Listed here are 12 hafnium vacancies with their defect formation energy, maximum shift of a host atom, outward shift of the neighbours and density of states near the Fermi level, as calculated with PBEsol in the unnamed plane-wave code.

```
crystal     crystal structure                                                                  defect  defect formation energy (eV)  max. shift of a host atom (Å)  mean outward shift of neighbours (Å)  DOS within 0.4 eV of the Fermi level (states/eV per atom)
ScHf6N8                 Fm-3m                                            Hf vacancy, cell of 29 atoms                          5.89                            0.1                                 0.110                                                        0.1
Hf6C5                    C2/m                              Hf vacancy (site 2 of 2), cell of 32 atoms                          5.57                            0.1                                 0.110                                                        0.3
Hf4BN3                  Pm-3m                              Hf vacancy (next to 6 N), cell of 31 atoms                          3.21                            0.1                                 0.108                                                        0.2
HfTi3CN3                  R3m  Hf vacancy, +4.5% biaxial strain in the (0001) plane, cell of 31 atoms                          3.86                            0.1                                 0.099                                                        0.3
Hf3TiC4                  C2/m                              Hf vacancy (site 1 of 2), cell of 31 atoms                          9.59                            0.1                                 0.076                                                        0.3
HfN                 rock salt                                            Hf vacancy, cell of 31 atoms                         −1.16                            0.1                                 0.047                                                        0.3
HfTaNbC3                 Imm2                                            Hf vacancy, cell of 29 atoms                          6.15                            0.1                                 0.032                                                        0.3
Hf2V2SiGe                P4mm                             Hf vacancy (13-fold site), cell of 23 atoms                          4.76                            0.1                                −0.018                                                        0.6
ZrHf3                    Pmm2                              Hf vacancy (site 3 of 3), cell of 31 atoms                          2.24                            0.1                                −0.024                                                        1.0
Zr2HfTiSi4                 Pm                                            Hf vacancy, cell of 31 atoms                          3.90                            0.1                                −0.062                                                        0.4
Hf3Ge2                 P4/mbm                              Hf vacancy (6-fold site), cell of 29 atoms                          3.42                            0.2                                −0.072                                                        0.6
HfTiSiGe                   Pm                    Hf vacancy (next to 3 Ge and 4 Si), cell of 31 atoms                          2.82                            0.3                                −0.150                                                        0.5
```

I see a general tendency for the density of states near the Fermi level to be lower in crystals whose outward shift of the neighbours is larger. The density of states near the Fermi level of the Hf vacancy in ZrHf3 is higher than that of the Hf vacancy in HfTiSiGe (1.0 states/eV per atom against 0.5 states/eV per atom), even though the Hf vacancy in ZrHf3 has the larger outward shift of the neighbours (−0.024 Å against −0.150 Å). Another case that does not fit is the Hf vacancy in Hf2V2SiGe compared with the Hf vacancy in Zr2HfTiSi4. With −0.018 Å against −0.062 Å, the Hf vacancy in Hf2V2SiGe has the larger outward shift of the neighbours, and still its density of states near the Fermi level of 0.6 states/eV per atom is higher than the 0.4 states/eV per atom I obtain for the Hf vacancy in Zr2HfTiSi4. The 3 crystals that contain germanium have a mean outward shift of the neighbours of −0.080 Å. The others average 0.055 Å.

The defect energies are for neutral defects, with atoms exchanged with the pure elements.